# Mean nearest-neighbour distance and density across crystals that contain fluorine

We calculate the mean nearest-neighbour distance and density of 15 crystals that contain fluorine with PET-MAD-S 1.6 in UPET and collect the values in the table below. We obtain the mean atomic mass from the formula, not from the calculations.

| crystal | structure | mean nearest-neighbour distance (Å) | mean atomic mass (u) | density (g/cm³) |
|---|---|---|---|---|
| Hg2F | CdI2 type | 2.6233 | 140.1 | 12.3 |
| TlF | rock salt | 2.7821 | 111.7 | 8.6 |
| Cu2NF | P-4m2 | 1.9343 | 40.0 | 5.8 |
| Rb2AgPdF6 | I4/mmm | 2.2804 | 49.9 | 5.1 |
| CsKHfF6 | P3m1 | 2.2049 | 51.6 | 4.8 |
| AgGeF6 | P-1 | 1.8401 | 36.8 | 4.7 |
| LaYF6 | P2/m | 2.2928 | 42.7 | 4.4 |
| Rb2LiRhF6 | P-3m1 | 2.1824 | 39.5 | 4.3 |
| Ba3CaCl4F4 | I4mm | 2.6935 | 55.8 | 4.2 |
| CaBrF | P4/nmm | 2.5828 | 46.3 | 3.8 |
| RbBr2F | P4/mmm | 2.5170 | 66.1 | 3.7 |
| NaLiMg2F6 | Amm2 | 2.0033 | 19.3 | 3.1 |
| RbK3Cl2F2 | Pm | 2.7231 | 39.0 | 2.3 |
| AlH2F | P4/mmm | 1.7112 | 12.0 | 2.0 |
| ScH2F | P4/mmm | 1.9635 | 16.5 | 1.8 |

The table shows a tendency for the mean atomic mass to increase with the mean nearest-neighbour distance. RbK3Cl2F2 breaks the pattern relative to CsKHfF6. Its mean nearest-neighbour distance is larger (2.7231 Å against 2.2049 Å), and still its mean atomic mass is lower (39.0 u against 51.6 u). Nearly equal mean nearest-neighbour distances, 2.6233 Å for Hg2F and 2.5828 Å for CaBrF, come with mean atomic masses that differ clearly, 140.1 u and 46.3 u. Of all entries, TlF reaches the largest mean nearest-neighbour distance (2.7821 Å), while AlH2F stays at the smallest (1.7112 Å).